# C-axis product of resistivity and mean free path and Drude plasma energy of crystals of two elements: calculated values

The c-axis product of resistivity and mean free path and Drude plasma energy of 9 crystals of two elements were obtained from PBE calculations performed with FLEUR and are collected in the table. All structures had been relaxed previously, using PBEsol. The mean atomic mass was determined from the formula of each crystal, not from the calculations.

```
crystal  structure  c-axis product of resistivity and mean free path (×10⁻¹⁶ Ω m²)  Drude plasma energy (eV)  mean atomic mass (u)
AgPb        P4/mmm                                                            10.6                       7.6                   158
RuOs       WC type                                                             4.1                       8.6                   146
RuMo       WC type                                                             7.2                       7.3                    99
NiRu          R-3m                                                             4.9                       7.6                    80
AlIn        P4/mmm                                                             5.1                      11.9                    71
LiAg        P4/mmm                                                             9.3                       7.7                    57
TiAl       WC type                                                            12.1                       4.7                    37
ZrH2        I4/mmm                                                            17.9                       3.8                    31
TiH2        I4/mmm                                                            13.9                       3.2                    17
```

Of all entries, AlIn has the highest Drude plasma energy and TiH2 the lowest, with 11.9 eV and 3.2 eV respectively. A higher Drude plasma energy is, in most cases, accompanied by a smaller c-axis product of resistivity and mean free path. Not every pair fits. For AgPb the Drude plasma energy is 7.6 eV and the c-axis product of resistivity and mean free path is 10.6 ×10⁻¹⁶ Ω m². For RuMo they are 7.3 eV and 7.2 ×10⁻¹⁶ Ω m². The c-axis product of resistivity and mean free path of AgPb is larger, although its Drude plasma energy is higher.